### Comparison of electron affinity and mean nearest-neighbour distance across sheets that contain titanium

For 10 sheets that contain titanium, the electron affinity and mean nearest-neighbour distance were calculated with LDA in CP2K. The results follow.

| crystal | form | electron affinity (eV) | mean nearest-neighbour distance (Å) |
|---|---|---|---|
| TiS2 | single layer | 6.2 | 2.382 |
| TiSn4S10 | single layer | 6.0 | 2.500 |
| TiSn2S6 | single layer | 6.0 | 2.469 |
| Ti2SeS3 | single layer | 6.0 | 2.382 |
| ZrTiSn2S8 | 2 layers | 6.0 | 2.439 |
| TiSe2 | single layer | 5.8 | 2.515 |
| ZrTiSn2Se8 | single layer | 5.6 | 2.579 |
| TiS3 | single layer | 5.2 | 2.231 |
| TiPbI3Cl3 | single layer | 5.2 | 2.553 |
| TiGeO3 | single layer | 4.1 | 1.907 |

No crystal in the table exceeds the mean nearest-neighbour distance of ZrTiSn2Se8, which is 2.579 Å. None falls below that of TiGeO3, which is 1.907 Å. The electron affinity and the mean nearest-neighbour distance show no evident connection here.